**Computed density and mean nearest-neighbour distance for crystals that contain tantalum**

In the following table, 14 crystals that contain tantalum are compared by their density and mean nearest-neighbour distance, as calculated with LAK in VASP. As a quantity determined by the formula, the mean atomic mass is not among the calculated results.

```
crystal     structure  mean atomic mass (u)  density (g/cm³)  mean nearest-neighbour distance (Å)
TaC          P6_3/mmc                    96            12.00                               2.1500
TaAlB4           Pmmm                    42             7.85                               1.9555
TaAl5          P6_322                    53             5.44                               2.7914
TaVCN             R3m                    64            10.43                               2.1262
TiTaCo5Ru        Pmm2                    78            10.41                               2.5671
ScTaO4           P2_1                    48             7.17                               2.0244
ScTaPb2O6        Amm2                    74             8.57                               2.0531
Ba2ScTaO6       Fm-3m                    60             6.90                               2.2116
TaPO5            C2/c                    42             5.50                               1.6436
TaMo           P4/nmm                   138            13.15                               2.7986
LiTaCu2Te4      P-42m                   103             5.58                               2.6711
TiTaW2          P-3m1                   149            14.55                               2.7365
Ta3Si           Pm-3n                   143            13.78                               2.6577
TaAlNi2       Heusler                    81             9.97                               2.6010
```

A higher mean atomic mass tends to go with a higher density, although the relation is not strict. The tendency does not hold for LiTaCu2Te4 and TaVCN: LiTaCu2Te4 has the higher mean atomic mass of the two, 103 u against 64 u, but its density, 5.58 g/cm³, is lower than that of TaVCN, 10.43 g/cm³. Although its atoms are heavier, LiTaCu2Te4 is the less dense of the two, because they take up more room: 30.728 Å³ per atom against 10.262 Å³ for TaVCN. Of the crystals listed, TiTaW2 has the highest density, at 14.55 g/cm³, and TaAl5 has the lowest, at 5.44 g/cm³. For the 4 crystals that contain oxygen, the mean density comes to 7.04 g/cm³, whereas the other crystals average 10.32 g/cm³.